**Change in volume per atom and gap between filled and empty levels for a set of point defects in crystals that contain oxygen**

For 8 point defects in crystals that contain oxygen, the change in volume per atom and gap between filled and empty levels below were calculated with r2SCAN+D3(BJ) in VASP.

| crystal | crystal structure | defect | change in volume (%) | gap between filled and empty levels (eV) |
|---|---|---|---|---|
| AgIO4 | I-42m | Se-doped, cell of 24 atoms | -3.9 | 0.0 |
| ZnSn7O8 | Pmm2 | 6.25% N | -1.4 | 0.0 |
| HgO | Pnma | Bi-doped, cell of 32 atoms | -0.5 | 0.0 |
| Mg3ZnO4 | R-3m | 16.7% Al | 0.6 | 0.0 |
| ZrO2 | CdI2 type | 16.7% N | 0.7 | 0.9 |
| CrO3 | Ama2 | 12.5% Ta | 0.8 | 1.6 |
| SiGe3O8 | C2/m | 16.7% Ga | 1.3 | 0.0 |
| AlClO | Pmmn | F-doped, cell of 24 atoms | 3.2 | 1.7 |

Crystals with a larger change in volume per atom mostly have a larger gap between filled and empty levels. SiGe3O8 with 16.7% Ga breaks this tendency: its change in volume per atom is larger than that of ZrO2 with 16.7% N (1.3 % against 0.7 %), yet its gap between filled and empty levels is smaller (0.0 eV against 0.9 eV). The change in volume per atom ranges from -3.9 % for Se-doped AgIO4 to 3.2 % for F-doped AlClO.